We calculated the density of states near the Fermi level, density and volume per atom of 15 crystals that contain aluminium with LDA, using Quantum ESPRESSO, and collect the values below. No calculation was needed for the mean atomic mass, which follows from the formula.

```
crystal,structure,DOS within 0.2 eV of the Fermi level (states/eV per atom),density (g/cm³),volume per atom (Å³),mean atomic mass (u)
Al3Pt,Pm-3n,0.32,7.79,14.7,69
AlRu,WC type,0.53,7.92,13.4,64
TaAlCoRu,P4mm,0.56,11.48,13.3,92
HfAlB4,Pmmm,0.14,7.72,8.9,41
Zr2AlC,P6_3/mmc,0.35,5.52,16.7,55
AlB3P4,P3m1,0.13,2.89,13.2,23
TaAlWMo,F-43m,1.02,13.12,15.4,122
Al2CuRh,Heusler,0.34,7.18,12.8,55
Sc3AlC,Pm-3m,0.25,3.33,17.3,35
ScAl3,Cu3Au type,0.30,3.20,16.4,31
AlNiWMo,F-43m,0.84,11.03,13.8,91
TaAlCo2,P4/mmm,0.70,11.18,12.1,81
ZrHfAlN3,P3m1,0.15,9.06,10.3,56
ZrHfAl4,F-43m,0.35,6.26,16.7,63
Al2CoCu,Heusler,0.49,6.29,11.6,44
```

The table shows a tendency for the mean atomic mass to rise along with the density of states near the Fermi level. An exception appears between Al2CoCu (density of states near the Fermi level 0.49 states/eV per atom, mean atomic mass 44 u) and Al3Pt (density of states near the Fermi level 0.32 states/eV per atom, mean atomic mass 69 u). The density of states near the Fermi level is higher for Al2CoCu, but its mean atomic mass is lower. The comparison of ScAl3 with HfAlB4 gives one more exception. With 0.30 states/eV per atom, the density of states near the Fermi level of ScAl3 is higher than the 0.14 states/eV per atom of HfAlB4, but the mean atomic mass of ScAl3 is lower, 31 u against 41 u.